**A survey of minimum direct gap and effective electron mass in crystals of three elements**

For 15 crystals of three elements, we collect here the minimum direct gap and effective electron mass as calculated with PBE+D3(BJ) using SIESTA. The structures used here come from a prior relaxation with PBE. The mean atomic mass in the table requires no calculation, since it follows from the formula.

```
crystal	structure	mean atomic mass (u)	minimum direct gap (eV)	electron mass (mₑ)
MgZn6Se7	R3m	69.24	1.4	0.1
InAlN2	Pmn2_1	42.45	1.1	0.2
MgZn4O5	R-3m	36.58	1.3	0.2
Sr4Sb2O	I4/mmm	87.14	1.3	0.2
MgZn2O3	Cmc2_1	33.84	1.5	0.2
SnSiO4	Pmmm	35.13	1.3	0.2
AlInO3	R32	37.96	2.5	0.3
SnSiO4	I4_1md	35.13	1.9	0.3
Zn2As2O7	C2/m	35.69	2.1	0.3
Si4SnC5	Imm2	29.11	1.0	0.3
SiSnC2	P3m1	42.70	2.2	0.4
Si3Ge3N8	C2	29.59	2.9	0.4
SiGe5N8	R-3m	35.95	2.1	0.4
Si2GeN4	Pm	26.40	3.5	0.5
SiGeO4	C2	27.45	4.2	0.8
```

The largest minimum direct gap in the table belongs to SiGeO4 (4.2 eV), and the smallest to Si4SnC5 (1.0 eV). Broadly, crystals with a larger effective electron mass also tend to have a larger minimum direct gap. Still, there are departures from the trend, such as Si4SnC5 and MgZn6Se7. Here Si4SnC5 has the larger effective electron mass, at 0.3 mₑ against 0.1 mₑ, while its minimum direct gap is smaller, at 1.0 eV against 1.4 eV. On average, the minimum direct gap comes to 3.2 eV for the 4 crystals that contain germanium and to 1.6 eV for the others.